The table below lists the formation energy and density of 13 crystals of space group Pmn2_1, all calculated with SevenNet-0 in SevenNet 0.13.0.

| crystal | formation energy (eV/atom) | density (g/cm³) |
|---|---|---|
| PdPtGe2 | −0.489 | 11.1 |
| HfNiGe2 | −0.436 | 9.7 |
| Al2NiPt | −0.816 | 9.1 |
| Ni4SiGe | −0.441 | 8.1 |
| NiRuSiGe | −0.467 | 7.8 |
| Mo2AsP | −0.532 | 7.8 |
| Ti2Pd2SiGe | −0.811 | 7.4 |
| LiAgH2 | −0.095 | 4.8 |
| CdSO4 | −1.399 | 4.4 |
| KLaC2O6 | −2.220 | 3.5 |
| Ca3MgOF6 | −3.594 | 3.0 |
| ZrTiO4 | −3.141 | 2.9 |
| CaSO4 | −2.222 | 2.8 |

On the whole, the formation energy goes up with the density: where the density is higher, the formation energy tends to be higher too. Al2NiPt and LiAgH2 go against this. Although Al2NiPt has the higher density of the two, 9.1 g/cm³ against 4.8 g/cm³, its formation energy is lower, −0.816 eV/atom against −0.095 eV/atom.